**Barium vacancies: outward shift of the neighbours and maximum shift of a host atom**

Each row gives one of 14 barium vacancies. The columns hold the outward shift of the neighbours and maximum shift of a host atom, as calculated with MACE-MPA-0 in MACE.

| crystal | crystal structure | defect | mean outward shift of neighbours (Å) | max. shift of a host atom (Å) |
|---|---|---|---|---|
| Ba3ZrHf2O9 | P4/mmm | Ba vacancy (site 1 of 2), cell of 29 atoms | 0.070 | 0.106 |
| Ba2LaCu3O6 | P4/mmm | Ba vacancy, cell of 23 atoms | -0.003 | 0.297 |
| Ba2TaBiO6 | Pmm2 | Ba vacancy, cell of 29 atoms | 0.238 | 0.594 |
| Ba2TaSnO6 | P4/mmm | Ba vacancy (site 2 of 3), cell of 39 atoms | 0.029 | 0.083 |
| Ba5SrO6 | C2/m | Ba vacancy (site 1 of 3), cell of 23 atoms | 0.257 | 0.288 |
| Ba2LaTaO6 | R-3 | Ba vacancy, cell of 39 atoms | 0.277 | 0.279 |
| BaWO4 | I4_1/a | Ba vacancy, cell of 23 atoms | 0.277 | 0.819 |
| Ba3N | P6_3/mcm | Ba vacancy, cell of 23 atoms | 0.368 | 0.381 |
| BaPd2As2 | I4/mmm | Ba vacancy, cell of 24 atoms | -0.018 | 0.118 |
| Ba2CuHgO4 | P4/mmm | Ba vacancy, cell of 31 atoms | 0.203 | 0.244 |
| Ba3MgTaNbO9 | P3m1 | Ba vacancy (site 3 of 3), cell of 29 atoms | 0.036 | 0.107 |
| BaCu4As2 | R-3m | Ba vacancy, cell of 27 atoms | -0.010 | 0.034 |
| Ba2CaMoO6 | I4/m | Ba vacancy, cell of 29 atoms | 0.078 | 0.272 |
| Ba2ScTaO6 | P4/mmm | Ba vacancy, cell of 29 atoms | 0.064 | 0.151 |

Sorting by outward shift of the neighbours roughly sorts by maximum shift of a host atom in the same direction. The match is not exact. The Ba vacancy in Ba3ZrHf2O9 has a larger outward shift of the neighbours than the Ba vacancy in Ba2LaCu3O6, at 0.070 Å against -0.003 Å. Yet its maximum shift of a host atom is smaller, at 0.106 Å against 0.297 Å. Of all entries, the Ba vacancy in Ba3N shows the largest outward shift of the neighbours (0.368 Å). The smallest outward shift of the neighbours belongs to the Ba vacancy in BaPd2As2 (-0.018 Å).